## Defect formation energy, outward shift of the neighbours and maximum shift of a host atom of point defects in crystals that contain cobalt

Calculations with PBE in CP2K give the defect formation energy, outward shift of the neighbours and maximum shift of a host atom shown here. The set holds 7 point defects in crystals that contain cobalt.

| crystal | crystal structure | defect | defect formation energy (eV) | mean outward shift of neighbours (Å) | max. shift of a host atom (Å) |
|---|---|---|---|---|---|
| CoNiSi2As2 | R3m | Si vacancy (next to 6 As, 3 Co and 1 Ni), cell of 23 atoms | 0.114 | 0.00 | 0.14 |
| TiCo2 | cubic Laves | Ti-on-Co antisite, cell of 24 atoms | 0.878 | 0.02 | 0.09 |
| CoAuSi4 | C2/m | Si-on-Au antisite, −0.8% biaxial strain in the (10-10) plane, cell of 24 atoms | 0.491 | −0.04 | 0.07 |
| CoNiSi4 | R-3m | Si vacancy (4-fold site), cell of 23 atoms | 1.904 | 0.02 | 0.07 |
| Al2CoRu | Heusler | Ru vacancy, cell of 31 atoms | 1.614 | −0.05 | 0.05 |
| ZnCo2S4 | spinel | Zn vacancy, cell of 27 atoms | 2.108 | −0.01 | 0.04 |
| Co2NiSi6 | P-3m1 | Co-on-Ni antisite, cell of 36 atoms | −0.102 | −0.03 | 0.03 |

Compare the two ends. The Zn vacancy in ZnCo2S4 shows the highest defect formation energy, 2.108 eV. The Co-on-Ni antisite in Co2NiSi6 shows the lowest defect formation energy, −0.102 eV. No clear link between outward shift of the neighbours and defect formation energy appears here.

For these defects, the charge is zero. Their energies are given for exchange of atoms with the pure elements.